# Calculated band gaps of crystals that contain nitrogen

The table below lists the band gaps of 8 crystals that contain nitrogen, as calculated with PBEsol in the unnamed plane-wave code. It should be kept in mind that the mean atomic mass follows from the composition and was not calculated.

| crystal | structure | band gap (eV) | mean atomic mass (u) |
|---|---|---|---|
| NH4Br | P4/nmm | 4.39 | 16.3 |
| BN | Fmm2 | 3.82 | 12.4 |
| AlBN2 | chalcopyrite | 2.69 | 16.5 |
| Ge3N4 | Fd-3m | 2.12 | 39.1 |
| Zn2SbN3 | Cmc2_1 | 0.23 | 49.1 |
| Mn3N2 | P-3m1 | 0.00 | 38.6 |
| Nb4N3 | I4/mmm | 0.00 | 59.1 |
| Lu2N | Fd-3m | 0.00 | 121.3 |

A tendency is apparent: where the band gap is larger, the mean atomic mass is usually lower. One exception is Zn2SbN3, compared with Mn3N2. Although the band gap of Zn2SbN3 is larger (0.23 eV against 0.00 eV), its mean atomic mass (49.1 u) is higher than that of Mn3N2 (38.6 u).